# Results for point defects in crystals that contain oxygen: maximum atomic spin moment and defect formation energy

Using Quantum ESPRESSO with LDA, we obtained the maximum atomic spin moment and defect formation energy of 10 point defects in crystals that contain oxygen, listed in the table below.

```
crystal	crystal structure	defect	max. spin moment of an atom (μB)	defect formation energy (eV)
HfSnO4	P2_1/m	Hf vacancy, cell of 23 atoms	0.63	18.02
LaYO3	P3m1	La vacancy, cell of 29 atoms	0.27	13.18
Mg2AlGa3O8	Imm2	Ga vacancy (6-fold site), cell of 27 atoms	0.37	9.84
AlIn3O6	R3	In vacancy (site 2 of 3), cell of 39 atoms	0.32	8.58
Be5CdO6	Cm	Be vacancy (site 3 of 5), cell of 35 atoms	0.35	8.32
HfO2	P4_2/mnm	Hf vacancy, cell of 23 atoms	0.61	6.87
Mg4CdCuO6	P2/m	O vacancy (site 4 of 4), cell of 23 atoms	0.00	5.23
CdCu2O4	I4_1/amd	Cd vacancy, cell of 27 atoms	0.25	4.70
NaLiNb2O6	R3	Nb interstitial, cell of 41 atoms	0.20	1.67
MgO2	Pa-3	Li interstitial, cell of 25 atoms	0.12	1.54
```

As the defect formation energy grows, the maximum atomic spin moment tends to grow with it, though not in every case. Compare the La vacancy in LaYO3 and the Hf vacancy in HfO2: the defect formation energy is 13.18 eV for the La vacancy in LaYO3 and 6.87 eV for the Hf vacancy in HfO2, while the maximum atomic spin moment is 0.27 μB and 0.61 μB. Against the tendency, the maximum atomic spin moment of the La vacancy in LaYO3 is smaller. The Hf vacancy in HfSnO4 reaches the highest defect formation energy in the table (18.02 eV), while the Li interstitial in MgO2 has the lowest (1.54 eV).

The pure elements serve as the source and sink of atoms for the defect energies, and the defects carry no charge.